## Calculated values of shear modulus, transverse speed of sound and Poisson's ratio for crystals of two elements

For 8 crystals of two elements, the table gives the shear modulus, transverse speed of sound and Poisson's ratio as we calculate them with CHGNet 0.3.0+D3(BJ), using the chgnet package.

\begin{tabular}{lrrrr}
\hline
crystal & structure & shear modulus (GPa) & transverse speed of sound (km/s) & Poisson's ratio \\
\hline
HfSe2 & Pa-3 & 26.0 & 1.8 & 0.41 \\
CdS & zinc blende & 19.9 & 2.1 & 0.35 \\
MgTe & rock salt & 16.9 & 1.8 & 0.38 \\
ZnTe & P6\_222 & 7.3 & 1.1 & 0.44 \\
AlAs & zinc blende & 6.9 & 1.4 & 0.43 \\
GaAs & zinc blende & 4.4 & 0.9 & 0.48 \\
CdTe & zinc blende & 1.8 & 0.6 & 0.47 \\
AlSb & zinc blende & 1.7 & 0.6 & 0.48 \\
\hline
\end{tabular}

As a tendency, the table pairs a higher transverse speed of sound with a lower Poisson's ratio. The tendency does not hold for GaAs and CdTe. Although GaAs has the higher transverse speed of sound of the two, 0.9 km/s against 0.6 km/s, its Poisson's ratio of 0.48 is higher than the 0.47 of CdTe.